# Worked example: work function and density of states near the Fermi level of films that contain silicon

Here the work function and density of states near the Fermi level of 8 films that contain silicon are shown. Each value was calculated in SIESTA, with RPBE as the method. Before these calculations, the crystal structures had been relaxed with PBEsol.

```
crystal          crystal structure   film  work function (eV)  DOS within 0.2 eV of the Fermi level (states/eV per atom)
MnFePdSi(110)                F-43m  4.1 Å                4.06                                                       0.80
HfTiSi2(010)                Pmc2_1  5.1 Å                3.77                                                       1.08
NiSi(110)                    P2_13  9.5 Å                4.60                                                       0.41
TiPtSi2(100)                Pmn2_1  6.0 Å                4.30                                                       0.61
ZrHfCo4Si4(010)               C2/m  5.5 Å                4.12                                                       1.00
Ta2NbSi6(001)                 C222  6.6 Å                3.90                                                       0.82
Zr2Si(101)                  I4/mcm  4.1 Å                2.89                                                       1.03
TiSiGe(010)                   Fdd2  4.3 Å                3.78                                                       0.73
```

Of all crystals in the table, HfTiSi2(010) has the highest density of states near the Fermi level, 1.08 states/eV per atom, while NiSi(110) has the lowest density of states near the Fermi level, 0.41 states/eV per atom. In general, the work function tends to be smaller where the density of states near the Fermi level is higher. This is a tendency, not a strict rule. The trend does not hold everywhere. Compared with TiSiGe(010), ZrHfCo4Si4(010) has a higher density of states near the Fermi level (1.00 states/eV per atom against 0.73 states/eV per atom), but its work function is larger (4.12 eV against 3.78 eV).